In this example, Elk and WC+SOC were used to calculate the band gaps for 7 crystals that contain bromine, and the results are collected in the table below. For the geometry, the structures were taken as relaxed earlier with PBEsol. Keep in mind that the mean atomic mass needs no calculation of this kind, since the formula already fixes it.

| crystal | structure | mean atomic mass (u) | band gap (eV) |
|---|---|---|---|
| CsScBr2Cl | P4/mmm | 74.62 | 0.00 |
| CsScBrCl2 | P4/mmm | 65.73 | 0.00 |
| CsScBr3 | cubic perovskite | 83.52 | 0.00 |
| KBr | CsCl type | 59.50 | 3.99 |
| KBr | rock salt | 59.50 | 4.25 |
| KBr | P6_3/mmc | 59.50 | 4.28 |
| KBr | zinc blende | 59.50 | 4.38 |

On average, the band gap is 4.22 eV for the 4 crystals that contain potassium and 0.00 eV for the remaining ones. Next, compare band gap and mean atomic mass. In this table, a larger band gap usually goes along with a lower mean atomic mass.